### Calculated density of states near the Fermi level and minimum optical phonon frequency of crystals of space group I4mm

The density of states near the Fermi level and minimum optical phonon frequency in this table belong to 14 crystals of space group I4mm and result from calculations with PBEsol in GPAW 26.7.0.

| crystal | DOS within 0.2 eV of the Fermi level (states/eV per atom) | min. optical phonon at Γ (cm⁻¹) |
|---|---|---|
| SrAuGe3 | 0.2 | 69.4 |
| CsFe2SiAs | 0.8 | 71.8 |
| LaAl3Au | 0.3 | 81.4 |
| ZrIrSi3 | 0.4 | 84.3 |
| ScIrSi3 | 0.3 | 95.7 |
| KCo2SbAs | 0.4 | 107.9 |
| ZrHfZn | 0.9 | 135.4 |
| NaIrSi3 | 0.4 | 144.9 |
| YVAl6 | 0.4 | 147.6 |
| WSiGe | 0.2 | 186.6 |
| TiAlCu | 0.7 | 187.4 |
| MoSiGe | 0.1 | 202.7 |
| CrAlMo | 0.9 | 205.9 |
| AlNiCu | 0.4 | 208.8 |

Of all entries, AlNiCu shows the highest minimum optical phonon frequency (208.8 cm⁻¹) and SrAuGe3 the lowest (69.4 cm⁻¹). The minimum optical phonon frequency and the density of states near the Fermi level show no clear relation in this table. The minimum optical phonon frequency is 202.7 cm⁻¹ for MoSiGe and 205.9 cm⁻¹ for CrAlMo, almost equal. The density of states near the Fermi level, however, is 0.1 states/eV per atom for MoSiGe and 0.9 states/eV per atom for CrAlMo.